# Defect formation energy and maximum gap near the Fermi level of arsenic vacancies

For 13 arsenic vacancies, defect formation energy and maximum gap near the Fermi level were calculated with PBE using GPAW 26.7.0. The results are listed below.

```
crystal,crystal structure,defect,defect formation energy (eV),max. gap near the Fermi level (eV)
Al2In3As2P3,R3m,"As vacancy (next to 4 Al), cell of 29 atoms",4.1,0.209
Al5GaInAs7,Cm,"As vacancy (site 7 of 7), cell of 27 atoms",4.0,0.399
Al8As5P3,Cm,"As vacancy (site 1 of 5), cell of 31 atoms",3.8,0.354
AlGa4As5,I-4,"As vacancy (next to 1 Al and 3 Ga), cell of 29 atoms",3.3,0.515
AlInAs2,P-4m2,"As vacancy, cell of 31 atoms",3.1,0.814
Ga2AsP,R3m,"As vacancy, cell of 27 atoms",3.0,0.964
AlIn2As3,I-4m2,"As vacancy (next to 2 Al and 2 In), cell of 29 atoms",3.0,0.647
AlIn2As2P,Cm,"As vacancy (next to 1 Al and 3 In), cell of 35 atoms",2.7,0.488
In4AsP3,P-43m,"As vacancy, cell of 31 atoms",2.6,0.703
GaIn3As4,P-43m,"As vacancy, cell of 31 atoms",2.5,0.435
In4Sb3As,P-43m,"As vacancy, cell of 31 atoms",2.4,0.221
In4As3P,I-42m,"As vacancy (site 2 of 2), cell of 31 atoms",2.4,0.235
ScAlGa4As6,Cm,"As vacancy (site 4 of 6), cell of 35 atoms",2.4,0.259
```

No clear link between maximum gap near the Fermi level and defect formation energy appears in these data. Maximum gap near the Fermi level is largest for the As vacancy in Ga2AsP (0.964 eV) and smallest for the As vacancy in Al2In3As2P3 (0.209 eV). The defects carry no charge. Atoms removed or added are exchanged with the pure elements.